**Calculated surface energy and mean nearest-neighbour distance of films that contain magnesium**

Listed here are the surface energy and mean nearest-neighbour distance of 13 films that contain magnesium, each value calculated with PET-MAD-S 1.6 in UPET.

```
crystal,crystal structure,film,surface energy (J/m²),mean nearest-neighbour distance (Å)
MgZnO2(010),Cm,8.3 Å,1.37,1.9175
MgF2(100),rutile,11.6 Å,0.88,1.9519
MgCdF4(100),Cmmm,7.0 Å,0.67,2.0150
MgZn3S4(11-20),P3m1,5.7 Å,0.55,2.2876
Mg4ZnS5(100),C2/m,10.6 Å,1.26,2.3982
MgPbSeS(11-20),R3m,8.1 Å,0.41,2.5480
Mg2Cd2TeSe3(11-20),P3m1,4.4 Å,0.32,2.5625
Li2MgGe2Sn(11-20),R3m,4.5 Å,0.62,2.6457
Mg2ZnHgTe4(11-20),R3m,9.1 Å,0.30,2.7042
MgAg(110),CsCl type,9.3 Å,0.97,2.8250
Li2Mg(100),Cmcm,12.2 Å,0.59,2.9041
CaLiMg2(110),P4/mmm,10.2 Å,0.57,3.0840
LuMg(11-20),WC type,9.8 Å,1.02,3.2166
```

No crystal here has a mean nearest-neighbour distance above that of LuMg(11-20) (3.2166 Å) or below that of MgZnO2(010) (1.9175 Å). In these data the surface energy shows no clear dependence on the mean nearest-neighbour distance. I would point to MgZnO2(010) and MgF2(100), whose mean nearest-neighbour distance is 1.9175 Å and 1.9519 Å, nearly the same, while the surface energy is 1.37 J/m² for MgZnO2(010) and 0.88 J/m² for MgF2(100).